**Results for crystals of three elements: bulk modulus and transverse speed of sound**

The following 10 crystals of three elements are shown with bulk modulus and transverse speed of sound. The calculations used r2SCAN and were run in VASP.

```
crystal                    bulk modulus (GPa)  transverse speed of sound (km/s)
Sr3AsBr3 (Pm-3m)                         32.5                              2.31
ZrNiSi (Pnma)                           172.4                              4.02
ThNCl (P4/nmm)                           90.0                              2.37
Cs2BrCl (Heusler)                        17.0                              1.50
AlB2Sb3 (Imm2)                           81.6                              3.34
TiAl3N4 (Pm-3m)                         276.4                              6.97
Nb6SiPb (Pm-3)                          175.7                              2.63
V6AlSn (Pm-3)                           172.3                              2.90
TlBiO3 (cubic perovskite)               119.5                              2.54
SrMg2Bi2 (P-3m1)                         36.7                              2.12
```

The bulk modulus ranges from 17.0 GPa for Cs2BrCl to 276.4 GPa for TiAl3N4. The bulk modulus and the transverse speed of sound tend to go together. A higher bulk modulus usually comes with a higher transverse speed of sound. This does not hold for Nb6SiPb and AlB2Sb3. Nb6SiPb has the higher bulk modulus of the two, 175.7 GPa against 81.6 GPa. Its transverse speed of sound of 2.63 km/s is lower than the 3.34 km/s of AlB2Sb3. Crystals that contain aluminium, 3 of them, have a mean bulk modulus of 176.8 GPa. The remaining ones have a mean of 92.0 GPa.